This entry recorded the effective hole mass and volume per atom of 8 crystals that contain zinc. All values were calculated at the r2SCAN+D3(BJ) level with the unnamed code.

| crystal | structure | hole mass (mₑ) | volume per atom (Å³) |
|---|---|---|---|
| Zn4CdTe4Se | Imm2 | 0.3 | 28.0 |
| ZnSn3O4 | Pmm2 | 0.5 | 17.0 |
| Zn4SiGe3N8 | P1 | 1.2 | 11.5 |
| ZnS | zinc blende | 0.4 | 19.3 |
| ZnH6C2 | P2_1/c | 1.8 | 9.3 |
| ZrZnO3 | C2/m | 0.9 | 13.2 |
| ZnH10C10N2F4 | P2_1/c | 3.5 | 9.4 |
| ZnCdSn2O4 | P4/nmm | 0.6 | 15.2 |

The largest volume per atom was calculated for Zn4CdTe4Se, at 28.0 Å³, and the smallest volume per atom for ZnH6C2, at 9.3 Å³. A larger effective hole mass mostly went together with a smaller volume per atom. Compared with ZnH6C2, ZnH10C10N2F4 had a larger effective hole mass, 3.5 mₑ against 1.8 mₑ, but a larger volume per atom, 9.4 Å³ against 9.3 Å³, contrary to the tendency.